### Calculated transverse speed of sound, longitudinal speed of sound, Poisson's ratio and maximum zone-centre phonon frequency without LO shift for crystals that contain titanium

The values of transverse speed of sound, longitudinal speed of sound, Poisson's ratio and maximum zone-centre phonon frequency without LO shift shown here for 15 crystals that contain titanium were obtained from calculations with PET-MAD-S 1.6, run in UPET 0.3.1.

```
crystal       structure  transverse speed of sound (km/s)  longitudinal speed of sound (km/s)  Poisson's ratio  max. phonon at Γ, no LO shift (cm⁻¹)
TiPdSi2          P2_1/m                              2.33                               5.334            0.382                                 432.0
TiNbMo2Si4         Pmm2                              3.46                               6.550            0.306                                 412.9
TiTaW2             Pmmm                              1.94                               4.172            0.361                                 259.3
CsTiTlCl6          P3m1                              1.29                               2.288            0.268                                 321.7
TiAlRu2         Heusler                              3.43                               6.222            0.282                                 314.7
TiTaSi2Ge2           C2                              3.70                               6.026            0.197                                 362.2
TiWSn4             Fdd2                              2.28                               4.087            0.274                                 264.4
Hf4TiN5          I4/mmm                              3.28                               5.759            0.260                                 613.5
ZrTi2Ta2N5          R3m                              3.51                               6.404            0.285                                 578.5
Ti4GeC3           P-43m                              2.21                               6.285            0.429                                 611.0
TiTaNb2         Heusler                              1.42                               3.965            0.426                                 211.8
TiZnCu2Se2S2       Fmm2                              2.05                               4.625            0.378                                 390.1
TiCu4Pt           F-43m                              2.59                               4.859            0.301                                 379.6
TiSi               Pnma                              4.72                               7.876            0.220                                 447.8
TiTaAl3Ag          Amm2                              3.35                               5.613            0.224                                 335.4
```

Among these crystals, Hf4TiN5 has the highest maximum zone-centre phonon frequency without LO shift, 613.5 cm⁻¹, and TiTaNb2 has the lowest, 211.8 cm⁻¹. There is a general tendency for a higher longitudinal speed of sound to go with a higher maximum zone-centre phonon frequency without LO shift. The tendency does not hold for TiNbMo2Si4 and Hf4TiN5. Although the longitudinal speed of sound of TiNbMo2Si4 is higher (6.550 km/s compared with 5.759 km/s), its maximum zone-centre phonon frequency without LO shift of 412.9 cm⁻¹ is lower than the 613.5 cm⁻¹ of Hf4TiN5. Here, too, the tendency does not hold. For TiAlRu2, the longitudinal speed of sound is higher than for TiZnCu2Se2S2 (6.222 km/s and 4.625 km/s), whereas the maximum zone-centre phonon frequency without LO shift is lower (314.7 cm⁻¹ and 390.1 cm⁻¹). TiAlRu2 and Ti4GeC3 have nearly the same longitudinal speed of sound (6.222 km/s and 6.285 km/s), yet their maximum zone-centre phonon frequencies without LO shift differ clearly: 314.7 cm⁻¹ and 611.0 cm⁻¹.